# Worked example: Debye temperature and mean nearest-neighbour distance of crystals that contain nitrogen

The following table contains calculated values of Debye temperature and mean nearest-neighbour distance for 15 crystals that contain nitrogen. The calculations were carried out in the unnamed code with PBEsol.

```
crystal    structure  elastic Debye temperature (K)  mean nearest-neighbour distance (Å)
Mg2SiSnN4         Pc                         609.84                               1.9049
Zr3Ge3N8        Imm2                         489.34                               1.9658
YAl2N3        P2_1/m                         720.86                               2.0315
In2Co6CN       Fm-3m                         503.80                               2.0483
ScCu2N2Cl      P-6m2                         438.41                               2.0774
TiMoCN          P4mm                         743.34                               2.1142
Sc4AlN5         Immm                         916.66                               2.1675
TiTa2NbN4       Pmm2                         668.27                               2.1905
NbN           I4_1md                         817.19                               2.2062
Ta2NbN3         Amm2                         655.71                               2.2090
Sc3InN4         Pmmm                         728.22                               2.2349
ZrHf2CN2        Imm2                         577.87                               2.2580
YSc2In2N5       Imm2                         597.26                               2.2674
HfN          WC type                         478.25                               2.2818
Hf3AlN          Cmcm                         387.31                               2.3500
```

In this table, Debye temperature and mean nearest-neighbour distance are not related in any clear way.